Defect formation energy and outward shift of the neighbours in a set of zinc vacancies

For 11 zinc vacancies, the defect formation energy and outward shift of the neighbours were calculated with PBEsol using VASP, and the results are collected in the table below.

\begin{tabular}{lrrrr}
\hline
crystal & crystal structure & defect & defect formation energy (eV) & mean outward shift of neighbours (Å) \\
\hline
Zn3Cd2Se2S3 & R3m & Zn vacancy (site 3 of 3), cell of 29 atoms & 3.48 & -0.143 \\
MgZnO2 & R-3m & Zn vacancy, −3\% biaxial strain in the (0001) plane, cell of 27 atoms & 4.76 & 0.110 \\
Zn2SeS & P-4m2 & Zn vacancy, −0.8\% biaxial strain in the (001) plane, cell of 31 atoms & 3.42 & -0.139 \\
Zn2AgAu & Heusler & Zn vacancy, cell of 31 atoms & 0.74 & -0.084 \\
MgZn2O3 & P3m1 & Zn vacancy (site 2 of 4), cell of 35 atoms & 5.65 & 0.274 \\
MgZnSe2 & P3m1 & Zn vacancy, cell of 35 atoms & 3.64 & -0.016 \\
V2ZnO6 & C2 & Zn vacancy, cell of 35 atoms & 6.36 & 0.162 \\
Zn5SeS4 & R3m & Zn vacancy (site 5 of 5), cell of 29 atoms & 3.92 & -0.053 \\
ZnS & wurtzite & Zn vacancy, cell of 35 atoms & 4.09 & -0.078 \\
ZnSnAs2 & R3m & Zn vacancy, cell of 27 atoms & 2.01 & -0.257 \\
ZnAl2S4 & spinel & Zn vacancy, cell of 27 atoms & 3.78 & 0.003 \\
\hline
\end{tabular}

The outward shift of the neighbours ranges from −0.257 Å for the Zn vacancy in ZnSnAs2 up to 0.274 Å for the Zn vacancy in MgZn2O3. On balance, a higher defect formation energy goes with a larger outward shift of the neighbours in this set. One departure from the trend involves the Zn vacancy in Zn3Cd2Se2S3 and the Zn vacancy in Zn2AgAu. The defect formation energy is 3.48 eV for the Zn vacancy in Zn3Cd2Se2S3 and 0.74 eV for the Zn vacancy in Zn2AgAu, whereas the outward shift of the neighbours is −0.143 Å and −0.084 Å respectively, so the outward shift of the neighbours of the Zn vacancy in Zn3Cd2Se2S3 is smaller despite its higher defect formation energy. If the table is divided according to whether the crystals contain oxygen, the 3 that do have a mean outward shift of the neighbours of 0.182 Å and the rest −0.096 Å. The defects considered carry no charge. Their energies assume that atoms are exchanged with the pure elements.